### Computed band gaps for a set of crystals of space group Fd-3m

For 8 crystals of space group Fd-3m, the band gaps were calculated with r2SCAN using VASP, and the results are gathered in the following table. The crystal structures used in these calculations had previously been relaxed with PBEsol. It should be kept in mind that the mean atomic mass is determined by the formula and is not an outcome of the calculations.

```
crystal	mean atomic mass (u)	band gap (eV)
Ca2Nb2O7	34	2.0
SnSe2	92	0.5
Ni3S4	43	0.0
LiZn	36	0.0
TiO2	27	3.8
Si3N4	20	4.0
InSn	117	0.0
Zn3O4	37	0.0
```

As a rough tendency, rather than a strict rule, the mean atomic mass is lower for those crystals whose band gap is larger. An exception can be seen in SnSe2 compared with LiZn, since SnSe2 has a larger band gap (0.5 eV as opposed to 0.0 eV) but a higher mean atomic mass (92 u as opposed to 36 u).